The following table gives calculated values for the density and volume per atom of 13 crystals that contain tungsten. The calculations were carried out in VASP with PBE. We should point out that the mean atomic mass is simply obtained from the formula and was not calculated.

```
crystal                   mean atomic mass (u)  density (g/cm³)  volume per atom (Å³)
SrW (R-3m)                                 136              9.8                 23.04
BaW2 (cubic Laves)                         168             12.4                 22.63
YW (P4/mmm)                                136             10.7                 21.09
NaW (P4/mmm)                               103              8.5                 20.14
W2Cl (cubic Laves)                         134             11.9                 18.79
NaW (Cmmm)                                 103              9.3                 18.45
Ta5W (P4/mmm)                              181             16.5                 18.28
W3SiGe (Pm-3m)                             130             11.9                 18.24
W3C2 (R-3c)                                115             16.1                 11.87
Al3WB2 (Amm2)                               48              6.7                 11.78
Al3WB2 (P6/mmm)                             48              6.7                 11.76
WSiB3 (cubic perovskite)                    49              7.2                 11.22
LiW3N3 (Pm-3m)                              86             13.7                 10.41
```

Among these crystals, the volume per atom is largest for SrW and smallest for LiW3N3, with values of 23.04 Å³ and 10.41 Å³ respectively. In most cases, a crystal whose volume per atom is larger also has a mean atomic mass that is higher. The trend does not hold for NaW (P4/mmm) and Ta5W. Although the volume per atom of NaW (P4/mmm) is larger (20.14 Å³ compared with 18.28 Å³), its mean atomic mass of 103 u is lower than the 181 u of Ta5W. Although W3C2 and Al3WB2 (Amm2) have almost equal volume per atom, 11.87 Å³ and 11.78 Å³, their values of mean atomic mass are clearly different, 115 u and 48 u.